Calculated mean nearest-neighbour distance, maximum zone-centre phonon frequency without LO shift and minimum optical phonon frequency for crystals of space group Fmmm

Here are mean nearest-neighbour distance, maximum zone-centre phonon frequency without LO shift and minimum optical phonon frequency for 7 crystals of space group Fmmm. Every value was calculated with r2SCAN, using the unnamed plane-wave code.

```
crystal      mean nearest-neighbour distance (Å)  max. phonon at Γ, no LO shift (cm⁻¹)  min. optical phonon at Γ (cm⁻¹)
TiW2                                        2.73                                 255.1                              122
TaW2                                        2.74                                 194.6                              121
W2Mo3                                       2.73                                 254.5                               88
Nb3W2                                       2.76                                 212.6                               71
Ta3W2                                       2.75                                 190.2                               68
Cd3Br2Cl2F2                                 2.38                                 501.4                              -27
AlW2                                        2.68                                 362.3                              -57
```

The largest mean nearest-neighbour distance in the table belongs to Nb3W2 at 2.76 Å, and the smallest to Cd3Br2Cl2F2 at 2.38 Å. There is a tendency for mean nearest-neighbour distance and maximum zone-centre phonon frequency without LO shift to move in opposite directions: where the mean nearest-neighbour distance is larger, the maximum zone-centre phonon frequency without LO shift is usually lower. Compare Nb3W2 with TaW2: Nb3W2 has the larger mean nearest-neighbour distance, 2.76 Å against 2.74 Å, while its maximum zone-centre phonon frequency without LO shift of 212.6 cm⁻¹ is higher than the 194.6 cm⁻¹ of TaW2. A negative entry in the phonon table is how an imaginary frequency is usually listed, and an imaginary mode means the structure is not stable in this form.